Table of change in volume per atom and distance to the site's neighbours for point defects in crystals that contain sulfur

Each of the 17 point defects in crystals that contain sulfur in the table has its change in volume per atom and distance to the site's neighbours listed, as calculated with CHGNet 0.3.0 in the chgnet package.

| crystal | crystal structure | defect | change in volume (%) | mean distance to neighbours (Å) |
|---|---|---|---|---|
| Sn2Pb3Se4S | Cm | 11.1% In | −0.735 | 2.90 |
| Mg2Zn3S5 | R3m | N-doped, cell of 30 atoms | −3.071 | 2.03 |
| KCrS2 | R-3m | 14.3% Sr | −1.078 | 3.06 |
| Zn2HgSeS2 | P3m1 | Ga-doped, cell of 36 atoms | −0.650 | 2.47 |
| Ag2SO3 | P2_1/c | Ga-doped, cell of 48 atoms | 1.560 | 1.81 |
| ZnAl2S4 | I-4 | 25% Ge | 0.470 | 2.31 |
| TlBiS2 | R-3m | 7.14% P, +1.5% biaxial strain in the (0001) plane | −0.054 | 3.03 |
| Cd5Te2Se2S | R3m | 16.7% Sb | −0.172 | 2.80 |
| Cd2SeS | R-3m | I-doped, cell of 28 atoms | 2.561 | 3.17 |
| ZnS | Imm2 | 12.5% P, +0.75% biaxial strain in the (110) plane | 0.914 | 2.29 |
| GaCuSeS | Cc | 12.5% Cd, +0.75% biaxial strain in the (001) plane | 2.374 | 2.60 |
| SiS2 | I-42d | 6.25% As | 1.033 | 2.34 |
| In2S3 | R-3c | 6.25% Y | 1.179 | 2.76 |
| CdHg2S3 | P3m1 | Ag-doped, cell of 24 atoms | −0.653 | 2.56 |
| Cu2ZnSnS4 | I-42m | 12.5% Mn | 1.400 | 2.43 |
| Cd4SeS3 | P-43m | P-doped, cell of 32 atoms | 0.467 | 2.52 |
| CdHgS2 | Cm | 12.5% Mn, +0.8% biaxial strain in the (10-10) plane | −1.010 | 2.41 |

Sorting the crystals by change in volume per atom leaves the distances to the site's neighbours without a clear trend. A mean change in volume per atom of −0.771 % holds for the 3 crystals that contain mercury, compared with 0.489 % for the others.